## Crystals that contain indium: minimum optical phonon frequency and elastic constant C11

In this exercise we examine 16 crystals that contain indium. The table reports their minimum optical phonon frequency and elastic constant C11, each calculated with LDA as implemented in CP2K.

```
crystal     structure  min. optical phonon at Γ (cm⁻¹)  C11 (GPa)
YInN2          P4/mmm                              113     337.11
In2AsP           P3m1                               44     107.18
Ga2InAs2P       I-4m2                               57     133.50
AlGaIn2Sb4      P-4m2                               39      92.33
Ga2InBi2P       I-4m2                               25      81.31
GaInSbAs         P3m1                               39     101.39
In2SeS          P-3m1                               19      76.42
In2BSb3         I-4m2                               34      85.52
ScInN2         P4/mmm                              148     403.03
YInAg2Se4         I-4                               19      62.31
InBN2           P-4m2                              253     416.15
Al2InSb3        I-4m2                               47      96.95
YInN2            R-3m                              110     349.90
AlGaInAs3        P3m1                               44     123.14
AlIn2Sb2N       I-4m2                               35      68.92
In3SbP2          P3m1                               35     100.13
```

The highest elastic constant C11 in the table belongs to InBN2 (416.15 GPa), the lowest to YInAg2Se4 (62.31 GPa). On the whole, crystals with a higher minimum optical phonon frequency also have a higher elastic constant C11.

Consider, as a counterexample, AlGaIn2Sb4 and In3SbP2. The minimum optical phonon frequency is 39 cm⁻¹ for AlGaIn2Sb4 and 35 cm⁻¹ for In3SbP2, whereas the elastic constant C11 is 92.33 GPa and 100.13 GPa, so the elastic constant C11 of AlGaIn2Sb4 is lower despite its higher minimum optical phonon frequency. The mean elastic constant C11 is 315.02 GPa among the 5 crystals that contain nitrogen and 96.38 GPa among the rest.